### Point defects in crystals that contain nickel: calculated density of states near the Fermi level and maximum atomic spin moment

I ran PBE calculations in Quantum ESPRESSO for 10 point defects in crystals that contain nickel and collected their density of states near the Fermi level and maximum atomic spin moment in the table below. Structural relaxation was done separately, with PBEsol, before the calculations reported here.

| crystal | crystal structure | defect | DOS within 0.4 eV of the Fermi level (states/eV per atom) | max. spin moment of an atom (μB) |
|---|---|---|---|---|
| Al4Co2NiIr | Pmmm | 25% Cu | 0.45 | 0.0 |
| CaHfNi10 | P6/mmm | 10% Cd | 0.99 | 0.3 |
| LaNi5 | P6/mmm | 25% K | 1.19 | 0.3 |
| Al3CoNiIr | P4mm | 16.7% Ge | 0.42 | 0.5 |
| Co3Ni4Cu | P3m1 | 25% Pd | 1.08 | 1.9 |
| Ni2Pd | CdI2 type | 25% Co | 1.41 | 1.9 |
| NiCu8Pt3 | Pmmm | 12.5% Co | 0.72 | 1.9 |
| MnAl4Ni3 | P4/mmm | 25% Ge | 0.49 | 2.0 |
| MnNiP | P-62m | 16.7% Se | 0.68 | 2.2 |
| FeNi | P4/mmm | 25% Pt, +0.75% biaxial strain in the (001) plane | 0.73 | 2.7 |

- Ni2Pd with 25% Co has the highest density of states near the Fermi level in the table, at 1.41 states/eV per atom, and Al3CoNiIr with 16.7% Ge the lowest density of states near the Fermi level, at 0.42 states/eV per atom.
- Comparing density of states near the Fermi level with maximum atomic spin moment across these crystals gives no recognisable trend.
- Crystals that contain aluminium (3 of them) average 0.45 states/eV per atom in density of states near the Fermi level, while the remaining ones average 0.97 states/eV per atom.